**Crystals of space group Fmmm: density and maximum zone-centre phonon frequency without LO shift**

For 10 crystals of space group Fmmm, the density and maximum zone-centre phonon frequency without LO shift were calculated with PBE, using the unnamed code, and are collected in the table that follows. The mean atomic mass is given for reference. It is determined by the formula rather than by the calculations.

<table>
<tr><th>crystal</th><th>density (g/cm³)</th><th>mean atomic mass (u)</th><th>max. phonon at Γ, no LO shift (cm⁻¹)</th></tr>
<tr><td>W2MoSi6</td><td>8.55</td><td>70.24</td><td>432</td></tr>
<tr><td>Fe3Ni2</td><td>8.29</td><td>56.98</td><td>299</td></tr>
<tr><td>Mn7FeNi8</td><td>7.65</td><td>56.87</td><td>277</td></tr>
<tr><td>Ta2Mo3</td><td>12.92</td><td>129.95</td><td>245</td></tr>
<tr><td>W5Mo2</td><td>16.43</td><td>158.73</td><td>243</td></tr>
<tr><td>Nb2W3</td><td>14.59</td><td>147.47</td><td>224</td></tr>
<tr><td>GeSn</td><td>6.58</td><td>95.67</td><td>192</td></tr>
<tr><td>ZrNb2</td><td>7.82</td><td>92.35</td><td>190</td></tr>
<tr><td>ZrTa2</td><td>12.77</td><td>151.04</td><td>140</td></tr>
<tr><td>Rb2Bi3</td><td>5.94</td><td>159.58</td><td>120</td></tr>
</table>

The highest maximum zone-centre phonon frequency without LO shift in the table belongs to W2MoSi6 (432 cm⁻¹), the lowest to Rb2Bi3 (120 cm⁻¹). On the whole, crystals with a higher maximum zone-centre phonon frequency without LO shift have a lower mean atomic mass. Consider, as a counterexample, W5Mo2 and ZrNb2. The maximum zone-centre phonon frequency without LO shift is 243 cm⁻¹ for W5Mo2 and 190 cm⁻¹ for ZrNb2, whereas the mean atomic mass is 158.73 u and 92.35 u, so the mean atomic mass of W5Mo2 is higher despite its higher maximum zone-centre phonon frequency without LO shift. W2MoSi6 and Mn7FeNi8 provide another counterexample. With 432 cm⁻¹ against 277 cm⁻¹, W2MoSi6 has the higher maximum zone-centre phonon frequency without LO shift of the two, but its mean atomic mass, 70.24 u, is higher than the value of 56.87 u for Mn7FeNi8. Averaged over the 3 crystals that contain molybdenum, the maximum zone-centre phonon frequency without LO shift is 307 cm⁻¹. For the remaining crystals the mean is 206 cm⁻¹.